For 17 crystals of space group Pm, this entry gives band gaps as obtained from PBE+D3(BJ) calculations in CP2K. The geometries used here come from an earlier relaxation with PBEsol. Mean atomic masses in the table come directly from the formulas, not from the calculations.

```
crystal        band gap (eV)  mean atomic mass (u)
Al2B2PN3                1.29                    19
Si2GeN4                 3.93                    26
Al2Ga2PN3               0.32                    33
SiGe5N8                 2.63                    36
Si4GePbN8               1.72                    36
Si2Ge3SnN8              2.34                    36
GaAlP2                  1.61                    40
Al2In2PN3               0.00                    45
Si2PbN4                 1.00                    46
AlGa5P6                 1.64                    47
AlGa2As2P               1.11                    58
GaSbPN                  0.00                    59
Ga3AlAs4                0.59                    67
GaInSbP                 0.00                    84
BaNa4SrCd2Sb4           0.15                    86
Cu3Ag3Sn2               0.00                    94
CuAg5Sn2                0.00                   105
```

Averaged over the 4 crystals that contain germanium, the band gap is 2.65 eV, against 0.59 eV for the rest. A larger band gap goes, on the whole, with a lower mean atomic mass. Against the trend, AlGa5P6 combines a larger band gap than Al2Ga2PN3 (1.64 eV versus 0.32 eV) with a higher mean atomic mass (47 u versus 33 u). Another exception is formed by Ga3AlAs4 and Al2In2PN3, since Ga3AlAs4 combines the larger band gap (0.59 eV, versus 0.00 eV for Al2In2PN3) with a mean atomic mass that is higher (67 u, versus 45 u).